## Computed formation energy, volume per atom, density and band gap of crystals that contain zinc

Tabulated are calculated formation energy, volume per atom, density and band gap (PBE, VASP) for 16 crystals that contain zinc.

```
crystal      structure  formation energy (eV/atom)  volume per atom (Å³)  density (g/cm³)  band gap (eV)
Zn5Te2Se2S         R3m                      -0.584                25.220              5.1           0.39
GdZnPb        P6_3/mmc                      -0.350                24.758              9.6           0.00
SrZn2Ga2        P4/nmm                      -0.354                20.908              5.7           0.00
Zn3Hg3Sn2S8       P3m1                      -0.342                25.718              5.2           0.00
ZnPt            P4/mmm                      -0.550                14.623             14.8           0.00
Zn7SeS6            R3m                      -0.784                20.654              4.2           1.46
ZnCdSn2Sb4        Ama2                      -0.025                34.528              5.4           0.00
ZnCoTe2           P3m1                      -0.079                27.034              5.8           0.00
MgZn6CdO8         Imm2                      -1.502                13.484              5.1           0.86
ZnGeO2            P3m1                      -1.044                15.645              4.5           0.54
ZnCdPBr             Cm                      -0.336                25.162              4.8           0.00
ZnSiN2             R3m                      -0.467                10.780              4.7           0.58
ZnSi2GeN4          I-4                      -0.418                11.524              4.5           0.00
Zn2HgAsP          P4mm                       0.094                22.398              6.5           0.00
Zn3P2             Ia-3                      -0.171                18.820              4.6           0.28
Mg4ZnO5           R-3m                      -2.443                 9.704              4.2           3.23
```

Among these crystals, ZnCdSn2Sb4 shows the largest volume per atom and Mg4ZnO5 the smallest, with 34.528 Å³ and 9.704 Å³. Crystals with a higher formation energy mostly have a larger volume per atom as well. Compared with Zn5Te2Se2S, Zn3P2 has a higher formation energy, -0.171 eV/atom against -0.584 eV/atom, but a smaller volume per atom, 18.820 Å³ against 25.220 Å³. Averaged over the 3 crystals that contain oxygen, the volume per atom is 12.944 Å³. The remaining crystals average 21.702 Å³.